# Calculated linear thermal expansion coefficient at 300 K, elastic constant C11 and maximum zone-centre phonon frequency without LO shift of crystals that contain antimony

Here we collect 9 crystals that contain antimony together with their linear thermal expansion coefficient at 300 K, elastic constant C11 and maximum zone-centre phonon frequency without LO shift. Every value was calculated with PBEsol, using VASP.

| crystal | structure | linear thermal expansion at 300 K (×10⁻⁶/K) | C11 (GPa) | max. phonon at Γ, no LO shift (cm⁻¹) |
|---|---|---|---|---|
| KMgSb | P4/nmm | 22 | 56 | 265.75 |
| NaSbTe2 | R-3m | 21 | 63 | 164.28 |
| Al3GaSb4 | I-42m | 4 | 80 | 327.20 |
| Al3InSb4 | R3m | 4 | 91 | 320.52 |
| AlIn2Sb2P | I-4m2 | 5 | 94 | 325.60 |
| Ga4SbAs3 | P-43m | 6 | 99 | 248.73 |
| Al3Sb2P | I-4m2 | 4 | 113 | 379.67 |
| MgPtSb | half-Heusler | 11 | 148 | 241.50 |
| NiSb | NiAs type | 12 | 197 | 264.15 |

In most of the table, the maximum zone-centre phonon frequency without LO shift falls as the linear thermal expansion coefficient at 300 K rises, so that a larger linear thermal expansion coefficient at 300 K tends to come with a lower maximum zone-centre phonon frequency without LO shift. KMgSb and MgPtSb go against this. Although KMgSb has the larger linear thermal expansion coefficient at 300 K of the two (22 ×10⁻⁶/K and 11 ×10⁻⁶/K), its maximum zone-centre phonon frequency without LO shift of 265.75 cm⁻¹ is higher than the 241.50 cm⁻¹ of MgPtSb. Splitting the table in two, we find a mean maximum zone-centre phonon frequency without LO shift of 338.25 cm⁻¹ for the 4 crystals that contain aluminium and of 236.88 cm⁻¹ for the rest. The maximum zone-centre phonon frequency without LO shift is highest for Al3Sb2P, at 379.67 cm⁻¹, and lowest for NaSbTe2, at 164.28 cm⁻¹.